## Calculated maximum shift of a host atom, outward shift of the neighbours and defect formation energy of hafnium vacancies in crystals that contain nitrogen

Consider the 7 hafnium vacancies in crystals that contain nitrogen in the table below, whose maximum shift of a host atom, outward shift of the neighbours and defect formation energy have been obtained from PET-MAD-S 1.6 calculations run in UPET 0.3.1.

```
crystal	crystal structure	defect	max. shift of a host atom (Å)	mean outward shift of neighbours (Å)	defect formation energy (eV)
Zr2Hf2CN2	R3m	Hf vacancy (6-fold site), cell of 27 atoms	0.118	0.115	4.94
Hf8N5	P-4m2	Hf vacancy (site 4 of 4), cell of 25 atoms	0.075	0.056	1.10
Zr2HfCN2	P3m1	Hf vacancy, cell of 23 atoms	0.139	0.105	5.26
Hf2CN	C2/m	Hf vacancy (site 1 of 3), cell of 23 atoms	0.174	0.111	6.17
ZrHf2CN2	Imm2	Hf vacancy (site 1 of 2), cell of 29 atoms	0.148	0.120	3.78
HfTaN2	Amm2	Hf vacancy (site 1 of 2), cell of 35 atoms	0.092	0.080	2.72
Hf4AlN3	P6_3/mmc	Hf vacancy (6-fold site), cell of 47 atoms	0.100	0.086	1.88
```

The defect formation energy is highest for the Hf vacancy in Hf2CN, at 6.17 eV, and lowest for the Hf vacancy in Hf8N5, at 1.10 eV. As a rule, though not without exceptions, a larger maximum shift of a host atom goes together with a higher defect formation energy in this table. A case that runs against it is the Hf vacancy in ZrHf2CN2, whose maximum shift of a host atom of 0.148 Å exceeds the 0.118 Å of the Hf vacancy in Zr2Hf2CN2, while its defect formation energy of 3.78 eV is lower than the value for the Hf vacancy in Zr2Hf2CN2, 4.94 eV. In what follows the defects are neutral, and the energies assume that atoms are exchanged with the pure elements.